**Calculated values of Fermi velocity and density of states near the Fermi level for a set of crystals that contain lithium**

For this table we calculated the Fermi velocity and density of states near the Fermi level of 6 crystals that contain lithium, using LAK as implemented in VASP 6.6.1. We started from structures that had been relaxed with r2SCAN.

```
crystal          mean Fermi velocity (×10⁵ m/s)  DOS within 0.2 eV of the Fermi level (states/eV per atom)
LiMoSe2 (R-3m)                             3.18                                                       0.75
LiMoN2 (R-3m)                              3.78                                                       0.50
LiMoO2 (R-3m)                              6.73                                                       0.25
LiIn (R-3m)                                9.74                                                       0.42
Li2InCu (F-43m)                           10.70                                                       0.30
Li2InCd (F-43m)                           11.71                                                       0.24
```

The highest density of states near the Fermi level in this set belongs to LiMoSe2 (0.75 states/eV per atom). The lowest belongs to Li2InCd (0.24 states/eV per atom). Looking at Fermi velocity and density of states near the Fermi level side by side, most crystals with a higher Fermi velocity show a lower density of states near the Fermi level. The trend does not hold for LiIn and LiMoO2. LiIn has a higher Fermi velocity than LiMoO2 (9.74 ×10⁵ m/s and 6.73 ×10⁵ m/s). Its density of states near the Fermi level of 0.42 states/eV per atom is still higher than the 0.25 states/eV per atom of LiMoO2. The 3 crystals that contain indium have a mean density of states near the Fermi level of 0.32 states/eV per atom. The others average 0.50 states/eV per atom.